Maximum atomic spin moment and gap between filled and empty levels of point defects in crystals that contain tungsten

Calculated maximum atomic spin moment and gap between filled and empty levels are given for 7 point defects in crystals that contain tungsten. The calculations were done with HSE06 in VASP. Relaxation of the structures was done beforehand, with PBE.

```
crystal   crystal structure                                     defect  max. spin moment of an atom (μB)  gap between filled and empty levels (eV)
SrCaW2O8                I-4                  V-doped, cell of 24 atoms                              0.25                                     0.741
SrWO4                I4_1/a                W vacancy, cell of 23 atoms                              0.48                                     2.480
WSe2                      –  W-on-Se antisite, sheet, cell of 36 atoms                              1.54                                     0.692
W3MoO12                  P4                                    8.33% N                              0.54                                     0.000
WMoS4                     –           V-doped, sheet, cell of 36 atoms                              0.52                                     0.373
ZnWO4                  P2/c                 Cu-doped, cell of 24 atoms                              0.80                                     2.952
WSeS                      –          Sb-doped, sheet, cell of 36 atoms                              0.13                                     0.323
```

Of all entries, the maximum atomic spin moment of the W-on-Se antisite in WSe2 is largest (1.54 μB). That of Sb-doped WSeS is smallest (0.13 μB). No clear tendency links the gap between filled and empty levels to the maximum atomic spin moment in these data.